### Table of birefringence, band gap and electronic permittivity for crystals that contain calcium

The table lists the birefringence, band gap and electronic permittivity of 7 crystals that contain calcium, calculated with r2SCAN in the unnamed plane-wave code.

| crystal | structure | birefringence, extraordinary less ordinary index | band gap (eV) | electronic relative permittivity |
|---|---|---|---|---|
| Ca2H3NO6 | P-62m | -0.10 | 3.4 | 2.83 |
| CaTiO3 | R3c | -0.09 | 3.2 | 5.23 |
| Cs4Ca4SbAs2P | I4mm | -0.08 | 2.0 | 5.41 |
| CaSiF6 | Fm-3m | 0.00 | 8.3 | 1.78 |
| CaSe | rock salt | 0.00 | 2.5 | 5.08 |
| CaLiMg3B3N6 | R-3m | 0.10 | 2.8 | 4.28 |
| CaSe | P6_3/mmc | 0.16 | 2.9 | 4.06 |

As a tendency, the band gap is smaller for the crystals with a higher electronic permittivity. CaTiO3 does not follow this tendency: its electronic permittivity is higher than that of CaLiMg3B3N6 (5.23 compared with 4.28), yet its band gap is larger (3.2 eV compared with 2.8 eV). The largest band gap belongs to CaSiF6 (8.3 eV). The smallest belongs to Cs4Ca4SbAs2P (2.0 eV).